Calculated maximum atomic spin moment and maximum gap near the Fermi level for point defects in crystals that contain oxygen

Using VASP with HLE17, we computed the maximum atomic spin moment and maximum gap near the Fermi level of 7 point defects in crystals that contain oxygen. The table gives the values. The crystal structures had been relaxed with r2SCAN before these calculations.

```
crystal	crystal structure	defect	max. spin moment of an atom (μB)	max. gap near the Fermi level (eV)
Ta2O5	Pmmn	12.5% Pt	0.29	0.8
AlCuO2	P6_3/mmc	Pt-doped, cell of 32 atoms	0.33	1.7
TiO2	I4_1/amd	Mg-doped, cell of 30 atoms	0.22	1.9
LaTaO4	Cmc2_1	Ba-doped, cell of 24 atoms	0.52	2.0
BiVO4	I4_1/amd	W-doped, cell of 36 atoms	0.52	2.4
CdSiSnO5	C2/c	Al-doped, cell of 32 atoms	0.25	2.9
MgTiO3	R3c	Ta-doped, cell of 40 atoms	0.24	3.2
```

At the top of the range for maximum gap near the Fermi level was Ta-doped MgTiO3 with 3.2 eV. At the bottom was Ta2O5 with 12.5% Pt with 0.8 eV. We found no clear connection between the maximum gap near the Fermi level and the maximum atomic spin moment of these crystals.